We calculated the minimum direct gaps of 9 crystals that contain sulfur with LDA, using GPAW 26.7.0 with local orbitals, and collected the results in the table. The crystal structures were relaxed beforehand with another method, PBE+D3(BJ). Unlike the other columns, the mean atomic mass comes from the chemical formula, not from the calculations.

```
crystal,mean atomic mass (u),minimum direct gap (eV)
PtSnSe2S2 (Pm),89.3,0.46
Ge2SnSe3S3 (P31m),66.3,0.64
SnSeS (P-3m1),76.6,0.91
SnSeS (P3m1),76.6,0.95
W2TeS3 (Pmn2_1),98.6,1.14
ReSeS (P-1),99.1,1.15
Mo2Se3S (P3m1),76.8,1.18
Mo2Se3S (Cm),76.8,1.24
WMoS4 (Pmma),68.0,1.41
```

Compare the minimum direct gap and mean atomic mass columns: no clear pattern links them. Start with the extremes: the minimum direct gap is largest for WMoS4, at 1.41 eV, and smallest for PtSnSe2S2, at 0.46 eV. Averaged over the 4 crystals that contain tin, the minimum direct gap is 0.74 eV. The remaining crystals average 1.22 eV.